The band gaps of 12 crystals of two elements are shown below. They were computed with SIESTA 5.4.2 at the PBEsol+D3 level. The geometries come from an earlier relaxation with PBEsol. Unlike the other values, the mean atomic mass follows directly from the formula.

| crystal | structure | mean atomic mass (u) | band gap (eV) |
|---|---|---|---|
| Si3Sb4 | P31c | 82 | 0.000 |
| Sn3N4 | Fd-3m | 59 | 0.454 |
| AgP2 | P2_1/c | 57 | 0.613 |
| Si3As4 | P31c | 55 | 0.246 |
| SnO2 | P6_222 | 50 | 1.863 |
| Ge3N4 | Fd-3m | 39 | 2.056 |
| GeO2 | P1 | 35 | 3.598 |
| GeO2 | P6_222 | 35 | 3.027 |
| Si3P4 | P31c | 30 | 0.667 |
| Mg3P2 | P-3m1 | 27 | 1.122 |
| Si3N4 | P31c | 20 | 4.475 |
| Si3N4 | Fd-3m | 20 | 3.226 |

The table shows a tendency. The larger the band gap, the lower the mean atomic mass, in most cases. Compare Ge3N4 and Si3P4. The band gap is 2.056 eV for Ge3N4 and 0.667 eV for Si3P4. The mean atomic mass is 39 u for Ge3N4 and 30 u for Si3P4. So Ge3N4 has the larger band gap but the higher mean atomic mass. Band gaps calculated with PBEsol+D3 are usually smaller than measured ones.